Crystals that contain gallium: density of states near the Fermi level and mean nearest-neighbour distance

Here are 11 crystals that contain gallium with their density of states near the Fermi level and mean nearest-neighbour distance, all calculated with PBEsol in VASP.

```json
[
  {"crystal": "Ga2InBi3", "structure": "P-3m1", "DOS within 0.2 eV of the Fermi level (states/eV per atom)": 0.500, "mean nearest-neighbour distance (Å)": 3.071},
  {"crystal": "GaAgSO", "structure": "P3m1", "DOS within 0.2 eV of the Fermi level (states/eV per atom)": 0.388, "mean nearest-neighbour distance (Å)": 2.147},
  {"crystal": "AlGaPdPt", "structure": "P4mm", "DOS within 0.2 eV of the Fermi level (states/eV per atom)": 0.386, "mean nearest-neighbour distance (Å)": 2.637},
  {"crystal": "GaIn3P4", "structure": "I-43m", "DOS within 0.2 eV of the Fermi level (states/eV per atom)": 0.374, "mean nearest-neighbour distance (Å)": 2.530},
  {"crystal": "LaGa2Pt3", "structure": "P6/mmm", "DOS within 0.2 eV of the Fermi level (states/eV per atom)": 0.349, "mean nearest-neighbour distance (Å)": 2.675},
  {"crystal": "Ga2Sb3P5", "structure": "R3m", "DOS within 0.2 eV of the Fermi level (states/eV per atom)": 0.281, "mean nearest-neighbour distance (Å)": 2.474},
  {"crystal": "GaCu6Ge", "structure": "Pmm2", "DOS within 0.2 eV of the Fermi level (states/eV per atom)": 0.279, "mean nearest-neighbour distance (Å)": 2.562},
  {"crystal": "GaPt2Sb", "structure": "Pmn2_1", "DOS within 0.2 eV of the Fermi level (states/eV per atom)": 0.259, "mean nearest-neighbour distance (Å)": 2.583},
  {"crystal": "Ga2In2AsN3", "structure": "R3m", "DOS within 0.2 eV of the Fermi level (states/eV per atom)": 0.182, "mean nearest-neighbour distance (Å)": 2.082},
  {"crystal": "MgGaB2C2", "structure": "Pmm2", "DOS within 0.2 eV of the Fermi level (states/eV per atom)": 0.175, "mean nearest-neighbour distance (Å)": 1.855},
  {"crystal": "Ga4AsN3", "structure": "R3m", "DOS within 0.2 eV of the Fermi level (states/eV per atom)": 0.142, "mean nearest-neighbour distance (Å)": 2.007}
]
```

On the whole, the mean nearest-neighbour distance rises with the density of states near the Fermi level: where the density of states near the Fermi level is higher, the mean nearest-neighbour distance tends to be larger too. GaAgSO and GaPt2Sb go against this: GaAgSO has the higher density of states near the Fermi level (0.388 states/eV per atom against 0.259 states/eV per atom), yet its mean nearest-neighbour distance is smaller, 2.147 Å against 2.583 Å.